## Calculated defect formation energy, outward shift of the neighbours and maximum shift of a host atom of point defects in crystals that contain selenium

Below are the defect formation energy, outward shift of the neighbours and maximum shift of a host atom of 9 point defects in crystals that contain selenium, as calculated using MACE-MPA-0 in MACE.

```
crystal	crystal structure	defect	defect formation energy (eV)	mean outward shift of neighbours (Å)	max. shift of a host atom (Å)
Sc4Te3Se3	–	Te-on-Se antisite (6-fold site), sheet, cell of 20 atoms	0.8	0.1	0.130
Cu3Se2	P-42_1m	Cu vacancy (8-fold site), cell of 29 atoms	0.2	0.0	0.116
GaInSe2	–	In vacancy, sheet, cell of 31 atoms	2.4	0.0	1.015
Hg6Te3Se2S	P3m1	S-on-Se antisite (site 2 of 2), cell of 36 atoms	0.2	-0.1	0.092
Y4TeSe2	R-3m	Y vacancy (6-fold site), cell of 27 atoms	1.0	-0.1	0.091
GeSb2Te3Se	–	Se-on-Sb antisite (site 1 of 2), sheet, cell of 28 atoms	1.0	0.1	0.146
Ga6Te3SeS2	–	Te-on-S antisite, sheet, cell of 36 atoms	0.1	0.1	0.135
ThSbSe	P4/nmm	Se vacancy, cell of 23 atoms	4.2	0.1	0.075
Cd8Te6SeS	Pmm2	Cd vacancy (next to 1 Se and 3 Te), cell of 31 atoms	1.5	-0.2	0.250
```

Of the crystals listed, the In vacancy in GaInSe2 has the largest maximum shift of a host atom (1.015 Å) and the Se vacancy in ThSbSe the smallest (0.075 Å). Comparing maximum shift of a host atom with defect formation energy across the table shows no obvious pattern. Splitting the table, the 6 crystals that contain tellurium give a mean maximum shift of a host atom of 0.141 Å and the others 0.402 Å. The defects are neutral, and their energies are for atoms exchanged with the pure elements.